Calculated lattice parameter a, formation energy, Fermi velocity and density of states near the Fermi level for crystals of space group F-43m that contain cadmium

I ran PBEsol calculations in VASP 6.6.1 for 20 crystals of space group F-43m that contain cadmium and collected their lattice parameter a, formation energy, Fermi velocity and density of states near the Fermi level in the table below.

| crystal | a (Å) | formation energy (eV/atom) | mean Fermi velocity (×10⁵ m/s) | DOS within 0.2 eV of the Fermi level (states/eV per atom) |
|---|---|---|---|---|
| Li2CdIr | 6.232 | -0.03 | 5.421 | 0.343 |
| LiGaCdPt | 6.280 | -0.50 | 10.912 | 0.291 |
| GaCdAgPt | 6.408 | -0.12 | 10.048 | 0.334 |
| ScAlCdCu | 6.460 | -0.22 | 6.436 | 0.365 |
| LiCdPdSn | 6.499 | -0.48 | 10.201 | 0.252 |
| LiCdPtSn | 6.508 | -0.50 | 10.109 | 0.256 |
| ScAlCdAu | 6.638 | -0.42 | 7.110 | 0.339 |
| LiCd2Ge | 6.728 | -0.06 | 9.120 | 0.414 |
| ZnCd2Ge | 6.772 | 0.21 | 9.697 | 0.325 |
| SrCdCuPd | 6.861 | -0.13 | 8.494 | 0.381 |
| MgCdAuSn | 6.921 | -0.12 | 10.243 | 0.471 |
| LaCdCuAu | 6.953 | -0.37 | 4.550 | 0.879 |
| MgCdAgSn | 6.960 | 0.00 | 10.603 | 0.475 |
| InCdPtPb | 7.003 | 0.05 | 9.530 | 0.513 |
| BaCdCuPd | 7.088 | -0.02 | 6.266 | 0.427 |
| ErYGaCd | 7.220 | -0.52 | 1.373 | 1.889 |
| ErYZnCd | 7.227 | -0.37 | 1.594 | 1.807 |
| ErYCdAg | 7.273 | -0.38 | 1.701 | 1.776 |
| ErYCdHg | 7.356 | -0.53 | 1.598 | 1.813 |
| ErYInCd | 7.410 | -0.50 | 1.332 | 2.000 |

Sorting by density of states near the Fermi level roughly sorts by lattice parameter a too, since higher densities of states near the Fermi level tend to come with larger lattice parameters a. Li2CdIr and LiCdPtSn go against this. Li2CdIr has the higher density of states near the Fermi level of the two, 0.343 states/eV per atom compared with 0.256 states/eV per atom, but its lattice parameter a, 6.232 Å, is smaller than the 6.508 Å of LiCdPtSn. Taking only the 5 crystals that contain yttrium, I get a mean density of states near the Fermi level of 1.857 states/eV per atom, against 0.404 states/eV per atom for all other entries. The density of states near the Fermi level ranges from 0.252 states/eV per atom for LiCdPdSn to 2.000 states/eV per atom for ErYInCd.

Whether every crystal here can actually be made is not something these calculations show. Some are only known on paper.